**Net spin moment per atom outside the frozen 4f shells and volume per atom of crystals of space group R-3m**

For 9 crystals of space group R-3m, the net spin moment per atom outside the frozen 4f shells and volume per atom were computed at the PBE level in VASP and are listed here. The column for mean atomic mass came from the formula alone, not from the calculations.

```
crystal       net moment per atom, without frozen 4f (μB)  volume per atom (Å³)  mean atomic mass (u)
Nd2Al2Fe15                                           1.48                 13.68                  62.1
Er2Mn5Fe6Co6                                         0.89                 12.82                  68.3
Sm2Co2Ru15                                           0.26                 15.70                 101.8
Ho2Ni15Ge2                                           0.22                 12.80                  71.3
Pr4Fe3B6                                             0.20                 14.89                  61.2
PrCr12C6                                             0.00                 10.46                  44.0
Dy2Cr15Si2                                           0.00                 13.58                  61.1
Er2Cr15Al2                                           0.00                 13.72                  61.5
Nd2Cr17B3                                            0.00                 13.16                  54.8
```

- In most cases, the crystals with the higher mean atomic mass also showed the larger net spin moment per atom outside the frozen 4f shells.
- Comparing Sm2Co2Ru15 with Nd2Al2Fe15 gave an exception. Sm2Co2Ru15 had a higher mean atomic mass, 101.8 u against 62.1 u, and still a net spin moment per atom outside the frozen 4f shells that was smaller, 0.26 μB against 1.48 μB.
- The mean net spin moment per atom outside the frozen 4f shells was 0.86 μB among the 3 crystals that contain iron and 0.08 μB among the rest.
- With almost equal mean atomic masses (62.1 u and 61.1 u), Nd2Al2Fe15 and Dy2Cr15Si2 still came out with clearly different net spin moments per atom outside the frozen 4f shells, 1.48 μB and 0.00 μB.